For 11 sheets that contain gallium we calculated the band gap and mean nearest-neighbour distance with PBEsol, using GPAW, and the results are collected in the table below.

| crystal | band gap (eV) | mean nearest-neighbour distance (Å) |
|---|---|---|
| NaGaTe2 | 0.0 | 2.8908 |
| AlGa5Se5S | 2.3 | 2.4137 |
| Ga6Te2SeS3 | 1.4 | 2.4479 |
| GaIn2Bi3Te3Se6 | 0.7 | 2.8068 |
| Ga2InSb3Te9 | 0.0 | 2.8811 |
| GaHgSe2 | 0.0 | 2.5431 |
| Ga3Se2S | 2.2 | 2.4053 |
| GaInTe2S | 0.0 | 2.7175 |
| GaIn2Se4 | 0.0 | 2.5701 |
| GaTlS2 | 1.2 | 2.4692 |
| Ga5InTe2Se3S | 1.7 | 2.4728 |

At one end of the range sits NaGaTe2, whose mean nearest-neighbour distance is 2.8908 Å, and at the other end sits Ga3Se2S, with 2.4053 Å. As a rule, though not in every case, the crystals with a larger mean nearest-neighbour distance are those with a smaller band gap. GaIn2Bi3Te3Se6 and GaHgSe2 run against this tendency. Although the mean nearest-neighbour distance of GaIn2Bi3Te3Se6 is larger, 2.8068 Å as against 2.5431 Å, its band gap (0.7 eV) is larger than that of GaHgSe2 (0.0 eV).